Worked example with films that contain magnesium: minimum direct gap, ionisation energy and electron affinity

The table below lists the minimum direct gap, ionisation energy and electron affinity of 7 films that contain magnesium, all calculated with PBE+D3(BJ) in CP2K 2026.2. As a preparation step, all crystal structures were relaxed with PBE.

```json
[
  {"crystal": "MgZn5O6(10-10)", "crystal structure": "P31m", "film": "4.9 Å", "minimum direct gap (eV)": 1.901, "ionisation energy (eV)": 6.244, "electron affinity (eV)": 4.35},
  {"crystal": "MgZn2O3(11-20)", "crystal structure": "P3m1", "film": "6.5 Å", "minimum direct gap (eV)": 1.804, "ionisation energy (eV)": 5.777, "electron affinity (eV)": 3.99},
  {"crystal": "MgZnO2(11-20)", "crystal structure": "P3m1", "film": "9.9 Å", "minimum direct gap (eV)": 2.060, "ionisation energy (eV)": 5.746, "electron affinity (eV)": 3.69},
  {"crystal": "MgSiO3(001)", "crystal structure": "C2/m", "film": "22.2 Å", "minimum direct gap (eV)": 2.554, "ionisation energy (eV)": 6.130, "electron affinity (eV)": 3.58},
  {"crystal": "Mg2ZnO3(100)", "crystal structure": "C2/m", "film": "6.4 Å", "minimum direct gap (eV)": 2.363, "ionisation energy (eV)": 5.305, "electron affinity (eV)": 3.02},
  {"crystal": "Mg3Zn2O5(010)", "crystal structure": "Immm", "film": "6.4 Å", "minimum direct gap (eV)": 2.312, "ionisation energy (eV)": 5.178, "electron affinity (eV)": 2.87},
  {"crystal": "BaMgC2O6(11-20)", "crystal structure": "R-3m", "film": "7.6 Å", "minimum direct gap (eV)": 3.793, "ionisation energy (eV)": 6.350, "electron affinity (eV)": 2.56}
]
```

The largest electron affinity belongs to MgZn5O6(10-10), at 4.35 eV. At the other end sits BaMgC2O6(11-20), whose electron affinity of 2.56 eV is the smallest in the table. Next, compare minimum direct gap and electron affinity. In this table, a larger minimum direct gap usually goes along with a smaller electron affinity. Exceptions do occur, such as MgSiO3(001) compared with Mg3Zn2O5(010). With 2.554 eV against 2.312 eV, MgSiO3(001) has the larger minimum direct gap, but its electron affinity (3.58 eV) is larger than that of Mg3Zn2O5(010) (2.87 eV).